**Calculated volume per atom, maximum zone-centre phonon frequency without LO shift and minimum optical phonon frequency of crystals of space group P3m1**

We calculated the volume per atom, maximum zone-centre phonon frequency without LO shift and minimum optical phonon frequency of 17 crystals of space group P3m1 with SevenNet-0, using SevenNet 0.13.0, and collected the results in this table. Unlike the other columns, the mean atomic mass is simply worked out from each formula.

| crystal | mean atomic mass (u) | volume per atom (Å³) | max. phonon at Γ, no LO shift (cm⁻¹) | min. optical phonon at Γ (cm⁻¹) |
|---|---|---|---|---|
| BeNiO2 | 25 | 9.24 | 737.31 | 129 |
| HfSi5C6 | 33 | 11.30 | 852.46 | 56 |
| CrFe8W3 | 88 | 12.02 | 445.87 | 80 |
| TaFe8W3 | 98 | 12.35 | 389.65 | 79 |
| Si4GeSnC4 | 35 | 13.41 | 827.03 | 62 |
| GaBP2 | 36 | 15.63 | 599.95 | 139 |
| SrCeO3 | 55 | 15.72 | 514.29 | 101 |
| Ni2SeS | 57 | 16.91 | 351.31 | 49 |
| YZr3HfAlN2 | 75 | 18.15 | 435.92 | 41 |
| PdPtPI | 115 | 19.89 | 252.30 | -33 |
| Si5Ge6C | 49 | 20.31 | 532.94 | 46 |
| BaSnCO | 71 | 20.34 | 526.78 | 66 |
| In2CuAg | 100 | 20.61 | 165.58 | 33 |
| Ge11C | 68 | 21.36 | 537.30 | 30 |
| Zn3TeS2 | 65 | 23.17 | 282.41 | 47 |
| In6AsP5 | 77 | 26.82 | 316.02 | 33 |
| SnPb2SeS2 | 113 | 27.35 | 217.38 | -37 |

The maximum zone-centre phonon frequency without LO shift ranges from 165.58 cm⁻¹ for In2CuAg up to 852.46 cm⁻¹ for HfSi5C6. In most cases, the crystals with a higher maximum zone-centre phonon frequency without LO shift show a lower mean atomic mass. CrFe8W3 and Zn3TeS2 go against the trend. With 445.87 cm⁻¹ against 282.41 cm⁻¹, CrFe8W3 has the higher maximum zone-centre phonon frequency without LO shift, yet its mean atomic mass of 88 u is higher than the 65 u of Zn3TeS2. The same happens with BaSnCO and Ni2SeS: BaSnCO has the higher maximum zone-centre phonon frequency without LO shift, 526.78 cm⁻¹ versus 351.31 cm⁻¹, while its mean atomic mass is higher, 71 u versus 57 u. On average, the maximum zone-centre phonon frequency without LO shift is 737.48 cm⁻¹ for the 3 crystals that contain silicon and 412.29 cm⁻¹ for the rest. Where you see a negative value in the phonon table, read it as an imaginary frequency. Any such mode tells us this form of the structure is not stable.